Films that contain sulfur and their band gap, electron affinity and ionisation energy

Here we have 16 films that contain sulfur, and for each of them the band gap, electron affinity and ionisation energy as calculated with MS2. The calculations were run in VASP. The crystal structures were relaxed beforehand with PBEsol.

<table>
<tr><th>crystal</th><th>crystal structure</th><th>film</th><th>band gap (eV)</th><th>electron affinity (eV)</th><th>ionisation energy (eV)</th></tr>
<tr><td>KLiZnS2(100)</td><td>I-4m2</td><td>3.9 Å</td><td>3.0</td><td>1.886</td><td>4.92</td></tr>
<tr><td>MgS(001)</td><td>rock salt</td><td>10.4 Å</td><td>3.5</td><td>2.307</td><td>5.76</td></tr>
<tr><td>K4SeC4S3N4(010)</td><td>–</td><td>13 Å, Se at the surface</td><td>4.5</td><td>1.575</td><td>6.06</td></tr>
<tr><td>KCSN(010)</td><td>–</td><td>13 Å, S at the surface</td><td>4.6</td><td>1.497</td><td>6.10</td></tr>
<tr><td>SnS(010)</td><td>Pnma</td><td>4.0 Å</td><td>1.4</td><td>3.913</td><td>5.27</td></tr>
<tr><td>K4C4S3N4O(010)</td><td>–</td><td>13 Å, O at the surface</td><td>4.8</td><td>1.018</td><td>5.79</td></tr>
<tr><td>SiS2(110)</td><td>I-42d</td><td>7.6 Å</td><td>2.7</td><td>4.264</td><td>6.94</td></tr>
<tr><td>In2SeS(100)</td><td>Pmn2_1</td><td>8.1 Å</td><td>1.2</td><td>4.372</td><td>5.55</td></tr>
<tr><td>GePbSeS(100)</td><td>Pmn2_1</td><td>8.0 Å</td><td>1.1</td><td>3.710</td><td>4.78</td></tr>
<tr><td>Sn2SeS(11-20)</td><td>R-3m</td><td>4.1 Å</td><td>1.4</td><td>3.638</td><td>5.03</td></tr>
<tr><td>RuS2(110)</td><td>Pa-3</td><td>7.9 Å</td><td>0.4</td><td>4.506</td><td>4.87</td></tr>
<tr><td>Si5S2O8(001)</td><td>–</td><td>9 Å, S at the surface</td><td>3.4</td><td>3.958</td><td>7.31</td></tr>
<tr><td>Pb5SeS4(11-20)</td><td>R-3m</td><td>8.4 Å</td><td>1.4</td><td>3.323</td><td>4.71</td></tr>
<tr><td>Zr3S2O4(100)</td><td>–</td><td>8 Å, S at the surface</td><td>1.7</td><td>5.111</td><td>6.81</td></tr>
<tr><td>Cd3Se2S(10-10)</td><td>–</td><td>11 Å, S at the surface</td><td>1.6</td><td>4.404</td><td>5.99</td></tr>
<tr><td>K4TeC4S3N4(010)</td><td>–</td><td>13 Å, Te at the surface</td><td>4.0</td><td>1.694</td><td>5.73</td></tr>
</table>

There is an inverse tendency here: a larger electron affinity usually comes with a smaller band gap. Zr3S2O4(100) does not fit this tendency: its electron affinity is larger than that of GePbSeS(100) (5.111 eV against 3.710 eV), yet its band gap is larger (1.7 eV against 1.1 eV). SnS(010) and Si5S2O8(001) have nearly the same electron affinity, 3.913 eV and 3.958 eV, yet their band gaps differ clearly: 1.4 eV against 3.4 eV. The 5 crystals that contain potassium have a mean electron affinity of 1.534 eV, the others one of 3.955 eV.